Crystals of space group P4/mmm: volume per atom and elastic constant C33

The table gives volume per atom and elastic constant C33 for 11 crystals of space group P4/mmm, calculated with SevenNet-0 in SevenNet.

```
crystal	volume per atom (Å³)	C33 (GPa)
TiWC2	10.311	783.96
HfTiPC	14.627	459.14
HfGeN2	11.841	395.37
BaSrGe2O6	12.068	249.88
TaNb2Ru3	16.203	231.45
TaCu2Rh	14.029	203.12
Ti2Nb2Co5Ni	13.260	197.62
Ba2LiGaO4	16.505	114.72
Mg6Cd2CN	17.513	99.30
NaAuCl2	21.933	76.92
LaLuSn6	26.768	65.23
```

Volume per atom and elastic constant C33 tend to move in opposite directions in this table. An exception is HfTiPC. Its volume per atom, 14.627 Å³, is larger than that of BaSrGe2O6, 12.068 Å³, but its elastic constant C33, 459.14 GPa, is higher than the 249.88 GPa of BaSrGe2O6.

At the ends of the volume per atom range stand TiWC2, with 10.311 Å³, and LaLuSn6, with 26.768 Å³. Mean volume per atom: 12.733 Å³ for the 3 crystals that contain titanium, 17.108 Å³ for the others.